**Point defects in crystals that contain oxygen compared by change in volume per atom and maximum gap near the Fermi level**

The table lists change in volume per atom and maximum gap near the Fermi level for 21 point defects in crystals that contain oxygen, all computed with HSE06 in VASP.

```
crystal   crystal structure                      defect  change in volume (%)  max. gap near the Fermi level (eV)
Sc2Si2O7               C2/m  La-doped, cell of 33 atoms                  2.93                               6.504
ZnSiO3                  R-3                      25% Sn                  7.03                               4.933
YVO4               I4_1/amd                    16.7% Ta                  1.84                               4.690
BaTiO3                  R3m                      25% Si                  5.09                               4.574
SrO2                   Cmcm                      25% Ba                  5.23                               4.360
CuScO2             P6_3/mmc   Y-doped, cell of 32 atoms                  2.36                               3.661
ZrO2               P4_2/nmc  Mo-doped, cell of 24 atoms                 -2.05                               3.475
SiO2                 rutile                       25% H                 12.78                               3.357
GaInO3             P6_3/mmc                      25% Al                 -1.63                               3.318
Sr2TiO4              I4/mmm                    12.5% Se                 29.70                               3.236
GeO2                 P3_121                    16.7% Se                 20.52                               3.235
HfO2               P4_2/nmc                       25% W                 -2.69                               2.933
AlAgO2             P6_3/mmc  In-doped, cell of 32 atoms                  4.21                               2.698
WO3                  P4/nmm                      25% Bi                  4.07                               2.307
SrSnO3                 Imma                     16.7% S                 12.20                               2.231
Ta2O5                  Pmmn                      25% Cr                 -3.60                               2.107
YGaO3                P6_3cm  Pb-doped, cell of 30 atoms                  4.10                               1.655
Zr3GeO8               I-42m   P-doped, cell of 24 atoms                  9.09                               1.640
In2O3                  R-3c                      25% Au                  0.62                               1.585
SrCu2O2            I4_1/amd                      25% Cd                 15.91                               1.167
Bi2SeO2              I4/mmm                      20% Te                  2.07                               0.964
```

- I see no consistent link between the maximum gap near the Fermi level and the change in volume per atom in these data.
- SiO2 with 25% H and GaInO3 with 25% Al have nearly the same maximum gap near the Fermi level (3.357 eV, 3.318 eV) but clearly different change in volume per atom: 12.78 % vs -1.63 %.
- Sr2TiO4 with 12.5% Se has the largest change in volume per atom (29.70 %), Ta2O5 with 25% Cr the smallest (-3.60 %).
- The change in volume per atom averages 15.76 % over the 4 crystals that contain strontium and 3.93 % over the rest.